Surface energy, density of states near the Fermi level and work function of films that contain arsenic

For this table I ran Quantum ESPRESSO with PBE on 14 films that contain arsenic and took their surface energy, density of states near the Fermi level and work function from the output.

| crystal | crystal structure | film | surface energy (J/m²) | DOS within 0.2 eV of the Fermi level (states/eV per atom) | work function (eV) |
|---|---|---|---|---|---|
| YAs(001) | rock salt | 11.7 Å | 0.65 | 0.1 | 4.0 |
| CoNiAs2(11-20) | P-3m1 | 7.2 Å | 0.98 | 0.6 | 5.0 |
| Sr2Ag2PbAs(11-20) | P-6m2 | 7.1 Å | 0.67 | 0.8 | 3.7 |
| LaAs(110) | rock salt | 10.9 Å | 1.11 | 0.3 | 3.3 |
| CaCo2As2(100) | I4/mmm | 6.0 Å | 1.14 | 0.8 | 4.1 |
| TaSiAs(100) | P4/nmm | 5.3 Å | 1.97 | 0.9 | 4.7 |
| Sn4As3(10-11) | R-3m | 10.7 Å | 0.44 | 0.4 | 4.4 |
| Mo5As4(110) | I4/m | 13.7 Å | 0.95 | 0.6 | 4.1 |
| Al5As2N3(100) | I-4m2 | 7.1 Å | 0.82 | 0.1 | 3.9 |
| AlNi2As(010) | Pmc2_1 | 11.4 Å | 1.03 | 0.5 | 4.7 |
| CuAsS(010) | Pnma | 3.8 Å | 0.31 | 0.2 | 5.0 |
| BaCoCuAs2(100) | I-4m2 | 4.1 Å | 0.58 | 0.7 | 4.3 |
| Ga3AsN2(100) | I-4m2 | 5.3 Å | 0.87 | 0.2 | 4.2 |
| Ti2AlAs(100) | Imm2 | 3.4 Å | 1.42 | 1.1 | 4.0 |

There is no pattern I can make out linking work function to surface energy for these crystals.